The following table reports calculated volume per atom and density for 11 crystals of three elements. The calculations were made with MACE-MPA-0, and MACE 0.3.16 was used throughout.

```
crystal	volume per atom (Å³)	density (g/cm³)
Ba3GeO4 (Pm-3m)	19.93	5.715
HoNiSb (half-Heusler)	21.34	8.959
TiAlRu2 (P4/mmm)	14.10	8.153
Ga3P2N (Imm2)	17.47	4.517
CoAgO2 (R-3m)	11.03	7.481
AlGa2P3 (Cm)	20.96	3.424
KTiS2 (R-3m)	20.96	2.992
LaTiGe3 (P6_3/mmc)	20.69	6.496
RuOsAs4 (P2/m)	17.16	9.530
VMn3O8 (Pmmm)	10.06	4.728
Zn3Ni10Si3 (Amm2)	11.36	7.922
```

The volume per atom ranges from 10.06 Å³ for VMn3O8 to 21.34 Å³ for HoNiSb. The volume per atom and the density do not appear to be related in any systematic way here. The density equals the mean atomic mass divided by the volume per atom. With the mass in u and the volume in Å³, multiplication by 1.6605 gives the density in g/cm³. A similar volume per atom, 21.34 Å³ for HoNiSb and 20.96 Å³ for AlGa2P3, is accompanied here by a distinct difference in density, 8.959 g/cm³ as compared with 3.424 g/cm³.